## Crystals of space group I4/m compared by volume per atom and density

Using the chgnet package with CHGNet 0.3.0+D3(BJ), we obtained the volume per atom and density of 11 crystals of space group I4/m, listed in the table below. Mean atomic masses are taken from the formulas and do not depend on the calculations.

| crystal | volume per atom (Å³) | mean atomic mass (u) | density (g/cm³) |
|---|---|---|---|
| Sr2NiWO6 | 12.520 | 51.4 | 6.8 |
| Sr2TiSnO6 | 12.692 | 43.8 | 5.7 |
| BiF5 | 15.790 | 50.7 | 5.3 |
| Ba2CaWS6 | 24.344 | 69.1 | 4.7 |
| Ca2ScSbO6 | 12.408 | 34.3 | 4.6 |
| Ca2ScAsO6 | 11.445 | 29.6 | 4.3 |
| Ca2ScNbO6 | 12.486 | 31.4 | 4.2 |
| Ca2ScPO6 | 10.591 | 25.2 | 4.0 |
| Ca2ScVO6 | 11.569 | 27.2 | 3.9 |
| NbF5 | 14.449 | 31.3 | 3.6 |
| AsF5 | 13.959 | 28.3 | 3.4 |

As the volume per atom grows, the mean atomic mass tends to grow with it, though not in every case. AsF5 and Ca2ScSbO6 go against this tendency. AsF5 has the larger volume per atom (13.959 Å³ against 12.408 Å³), yet its mean atomic mass, 28.3 u, is lower than that of Ca2ScSbO6, 34.3 u. Crystals that contain oxygen (7 in the table) reach a mean volume per atom of 11.959 Å³, compared with 17.136 Å³ for the rest.